For each of 14 crystals that contain cadmium, the elastic constant C44 and mean nearest-neighbour distance were calculated with MACE-MPA-0, using MACE 0.3.16, and are entered in the table. Caution: some of these crystals exist only on paper, and the calculations cannot tell which of them can be made.

```
crystal	structure	C44 (GPa)	mean nearest-neighbour distance (Å)
CdCu2GeO4	P-3m1	17.2	1.9070
Mg3Zn4CdO8	P3m1	33.1	2.0028
MgZn2Cd3O6	P31m	21.2	2.0475
MgSc4CdO8	F-43m	78.0	2.1021
Cd5CuO6	P31m	15.9	2.1135
HfCdO3	R32	33.8	2.1257
NbAlCd2S6	R3	2.9	2.4215
SrCdO2	P4/mmm	55.7	2.4925
CaZn5CdCo5	P3m1	37.5	2.5507
In2CdGeAs4	I-42m	28.9	2.5602
MnAlCdCu	P4mm	68.3	2.6317
In4CdAs4Te	R3m	14.5	2.6975
MgCdAg2	Heusler	42.9	2.9054
PrMgCd2	Heusler	28.3	3.1914
```

Range of elastic constant C44: from 2.9 GPa for NbAlCd2S6 up to 78.0 GPa for MgSc4CdO8. Sorting by mean nearest-neighbour distance does not put the elastic constant C44 in any recognisable order. Although MgSc4CdO8 and HfCdO3 are close in mean nearest-neighbour distance, at 2.1021 Å and 2.1257 Å, their elastic constants C44 of 78.0 GPa and 33.8 GPa are well apart.